Volume per atom and band gap of crystals of space group P-1

Calculations with WC in SIESTA gave the volume per atom and band gap of the 10 crystals of space group P-1 listed here.

| crystal | volume per atom (Å³) | band gap (eV) |
|---|---|---|
| BiSbAs2O10 | 14.3 | 0.980 |
| ScInN2 | 12.1 | 1.290 |
| NaWH3O | 10.4 | 0.000 |
| CaC2 | 15.6 | 0.992 |
| SrC2 | 18.6 | 1.403 |
| SiGeSn2O8 | 10.5 | 1.012 |
| KNaGa2O4 | 11.5 | 2.898 |
| Cd2CoNiSb8 | 23.6 | 0.000 |
| LaYN2 | 16.4 | 0.000 |
| SiGe2SnO8 | 9.9 | 1.227 |

Comparing volume per atom with band gap for these crystals gave no clear tendency in either direction.